The table covers 12 sheets that contain sulfur. For each one it lists the ionisation energy, minimum direct gap and electron affinity, as calculated in GPAW with HSE06@PBE. The crystal structures were relaxed beforehand with a different method, PBE+D3(BJ).

<table>
<tr><th>crystal</th><th>form</th><th>ionisation energy (eV)</th><th>minimum direct gap (eV)</th><th>electron affinity (eV)</th></tr>
<tr><td>HgSO4</td><td>2 layers</td><td>8.4</td><td>3.949</td><td>4.7</td></tr>
<tr><td>AgSO3F</td><td>single layer</td><td>8.1</td><td>4.079</td><td>4.0</td></tr>
<tr><td>SnS2</td><td>turned 180°, S over S</td><td>7.3</td><td>2.529</td><td>5.1</td></tr>
<tr><td>ZrSn2S6</td><td>single layer</td><td>7.2</td><td>2.430</td><td>5.3</td></tr>
<tr><td>ZrHfS4</td><td>single layer</td><td>6.9</td><td>2.095</td><td>4.9</td></tr>
<tr><td>HfS2</td><td>5 layers</td><td>6.8</td><td>2.846</td><td>4.9</td></tr>
<tr><td>ZrS2</td><td>5 layers</td><td>6.8</td><td>2.669</td><td>5.0</td></tr>
<tr><td>PtS2</td><td>turned 180°, S over S</td><td>6.6</td><td>2.276</td><td>4.5</td></tr>
<tr><td>InS</td><td>turned 180°, S over a hollow</td><td>6.5</td><td>2.081</td><td>4.5</td></tr>
<tr><td>Bi2S3</td><td>parallel, S over Bi</td><td>6.4</td><td>1.364</td><td>5.1</td></tr>
<tr><td>ZrHf2Se4S2</td><td>2 layers</td><td>6.0</td><td>1.547</td><td>4.7</td></tr>
<tr><td>NbSeSBr2</td><td>2 layers</td><td>5.5</td><td>2.200</td><td>3.3</td></tr>
</table>

A larger minimum direct gap usually goes with a higher ionisation energy in this table. This is a tendency, and it has exceptions. A counterexample is HfS2, which has a larger minimum direct gap than ZrSn2S6 (2.846 eV against 2.430 eV) and still an ionisation energy that is lower (6.8 eV against 7.2 eV). If we sort the table by ionisation energy, HgSO4 comes out on top with 8.4 eV and NbSeSBr2 at the bottom with 5.5 eV.